**Table of band gap, effective electron mass and effective hole mass for crystals of space group I-4m2**

The table holds calculated band gap, effective electron mass and effective hole mass. It covers 6 crystals of space group I-4m2. The calculations used SCAN in VASP. The crystal structures were relaxed beforehand with a different method, PBEsol.

| crystal | band gap (eV) | electron mass (mₑ) | hole mass (mₑ) |
|---|---|---|---|
| TaNbB2O8 | 3.43 | 4.445 | 1.838 |
| B5SbAs2P2 | 0.54 | 0.335 | 0.260 |
| KMnAuS2 | 0.61 | 0.195 | 1.511 |
| Ga5SbAs2P2 | 0.72 | 0.060 | 0.128 |
| Ga2InAs2P | 0.68 | 0.047 | 0.109 |
| AlIn2Sb2P | 0.47 | 0.046 | 0.100 |

In most cases a larger effective electron mass goes with a larger effective hole mass. This is a tendency, not a law. Not every pair fits. For B5SbAs2P2 the effective electron mass is 0.335 mₑ and the effective hole mass is 0.260 mₑ. For KMnAuS2 they are 0.195 mₑ and 1.511 mₑ. The effective hole mass of B5SbAs2P2 is smaller, although its effective electron mass is larger. Split the table. The 3 crystals that contain antimony average 0.163 mₑ in effective hole mass. The others average 1.153 mₑ.